# Calculated distance to the site's neighbours and change in volume per atom of point defects in crystals that contain arsenic

Below are 7 point defects in crystals that contain arsenic with their distance to the site's neighbours and change in volume per atom. Every value comes from a PET-MAD-S 1.6 calculation in UPET.

```json
[
  {"crystal": "Cu3AsS4", "crystal structure": "P-43m", "defect": "Si-doped, cell of 32 atoms", "mean distance to neighbours (Å)": 2.1612, "change in volume (%)": -1.31},
  {"crystal": "In4Sb3As", "crystal structure": "P-43m", "defect": "N-doped, cell of 32 atoms", "mean distance to neighbours (Å)": 2.2542, "change in volume (%)": -3.54},
  {"crystal": "Ta2Nb2AsP3", "crystal structure": "Pmm2", "defect": "16.7% Si", "mean distance to neighbours (Å)": 2.5643, "change in volume (%)": 0.79},
  {"crystal": "ZnAs", "crystal structure": "Pbca", "defect": "6.25% Ga", "mean distance to neighbours (Å)": 2.5821, "change in volume (%)": 0.33},
  {"crystal": "Al2GaIn3Sb3As3", "crystal structure": "Cm", "defect": "16.7% Ge", "mean distance to neighbours (Å)": 2.5837, "change in volume (%)": -1.23},
  {"crystal": "GaAl3As4", "crystal structure": "Amm2", "defect": "Sn-doped, cell of 64 atoms", "mean distance to neighbours (Å)": 2.6007, "change in volume (%)": 0.77},
  {"crystal": "GaB3SbAs3", "crystal structure": "Pmm2", "defect": "Sn-doped, cell of 32 atoms", "mean distance to neighbours (Å)": 2.6087, "change in volume (%)": 4.80}
]
```

- As a rule, though not without exceptions, a larger change in volume per atom goes with a larger distance to the site's neighbours in this table.
- Ta2Nb2AsP3 with 16.7% Si and Al2GaIn3Sb3As3 with 16.7% Ge go against the tendency. With 0.79 % against −1.23 %, the change in volume per atom of Ta2Nb2AsP3 with 16.7% Si is larger, while its distance to the site's neighbours, 2.5643 Å, is smaller than that of Al2GaIn3Sb3As3 with 16.7% Ge, 2.5837 Å.
- Sn-doped GaB3SbAs3 has the largest distance to the site's neighbours in the table, 2.6087 Å, and Si-doped Cu3AsS4 has the smallest, at 2.1612 Å.
- The 3 crystals that contain gallium have a mean distance to the site's neighbours of 2.5977 Å, the others one of 2.3904 Å.